## Table of lattice parameter a and density for crystals with the zinc-blende structure

The values of lattice parameter a and density shown here for 9 crystals with the zinc-blende structure come from SevenNet-l3i5 calculations carried out in SevenNet. The column for mean atomic mass is derived from the formula alone and is not a calculated result.

| crystal | mean atomic mass (u) | a (Å) | density (g/cm³) |
|---|---|---|---|
| RhGe | 87.8 | 5.434 | 7.27 |
| CuTe | 95.6 | 5.858 | 6.31 |
| NbC | 52.5 | 4.861 | 6.07 |
| CuI | 95.2 | 6.055 | 5.70 |
| GeSn | 95.7 | 6.139 | 5.49 |
| MoN | 55.0 | 4.675 | 7.15 |
| BN | 12.4 | 3.618 | 3.48 |
| BAs | 42.9 | 4.820 | 5.08 |
| GaSb | 95.7 | 6.167 | 5.42 |

The lattice parameter a ranges from 3.618 Å for BN up to 6.167 Å for GaSb. On the whole, crystals with a higher mean atomic mass also have a larger lattice parameter a, though the trend is not strict. Comparing CuTe and CuI shows an exception. The mean atomic mass is higher for CuTe (95.6 u) than for CuI (95.2 u). The lattice parameter a, however, is smaller for CuTe (5.858 Å) than for CuI (6.055 Å).